### Computed values of net spin moments per atom: crystals of space group P6/mmm

Calculations with WC in FLEUR gave the net spin moments per atom shown here for 10 crystals of space group P6/mmm. All structures had been relaxed with PBEsol before these calculations. The mean atomic mass derives from the composition alone and was not part of the calculations.

| crystal | net moment per atom (μB) | mean atomic mass (u) |
|---|---|---|
| LaYRu6Sn4 | 0.113 | 109.09 |
| CoSb | 0.173 | 90.35 |
| LaNi5 | 0.186 | 72.06 |
| FeB2 | 0.211 | 25.82 |
| FeGe | 0.640 | 64.24 |
| LaMn2Co3 | 1.104 | 70.93 |
| Li3LaMn2 | 1.106 | 44.93 |
| GdRh5 | 1.153 | 111.97 |
| LaMn2Ag3 | 1.192 | 95.40 |
| GdCu5 | 1.203 | 79.16 |

The net spin moment per atom is largest for GdCu5 (1.203 μB) and smallest for LaYRu6Sn4 (0.113 μB). In this set, the net spin moment per atom shows no clear dependence on the mean atomic mass.

Splitting the table into the 3 crystals that contain manganese and the rest gives a mean net spin moment per atom of 1.134 μB for the first group and 0.526 μB for the second. LaNi5 and LaMn2Co3 have nearly the same mean atomic mass (72.06 u and 70.93 u), but their net spin moment per atom differs clearly: 0.186 μB and 1.104 μB.